The table lists defect formation energy, maximum shift of a host atom and outward shift of the neighbours for 9 point defects in crystals that contain platinum, all computed with MACE-MPA-0 in MACE 0.3.16.

| crystal | crystal structure | defect | defect formation energy (eV) | max. shift of a host atom (Å) | mean outward shift of neighbours (Å) |
|---|---|---|---|---|---|
| CaPt3O4 | Pm-3n | Ca vacancy, cell of 31 atoms | 4.97 | 0.14 | 0.14 |
| Cs4PtIrF12 | P-3m1 | Cs vacancy (site 2 of 2), cell of 35 atoms | 4.44 | 0.58 | 0.10 |
| PtSe2 | – | Pt-on-Se antisite, sheet, cell of 36 atoms | 1.58 | 0.04 | 0.03 |
| Ni5Pt3Si8 | Pm | Si vacancy (site 1 of 8), cell of 31 atoms | 1.42 | 0.12 | 0.01 |
| TiPtSi | Pnma | Si-on-Ti antisite, cell of 24 atoms | 3.28 | 0.19 | 0.01 |
| FePt | P4/mmm | Fe-on-Pt antisite, cell of 32 atoms | 1.13 | 0.04 | −0.03 |
| ScPt3 | Cu3Au type | Sc vacancy, cell of 31 atoms | 0.62 | 0.04 | −0.04 |
| Pd3Pt | Cu3Au type | Pd vacancy, cell of 31 atoms | 1.21 | 0.06 | −0.04 |
| YInPt | P-62m | Pt vacancy (next to 6 In and 3 Y), cell of 26 atoms | 2.06 | 0.27 | −0.07 |

Crystals with a larger outward shift of the neighbours mostly have a higher defect formation energy too. The Fe-on-Pt antisite in FePt and the Pt vacancy in YInPt go against this: the Fe-on-Pt antisite in FePt has the larger outward shift of the neighbours (−0.03 Å vs −0.07 Å), yet its defect formation energy is lower (1.13 eV vs 2.06 eV).

Only neutral defects are considered, and their energies assume atoms are exchanged with the pure elements.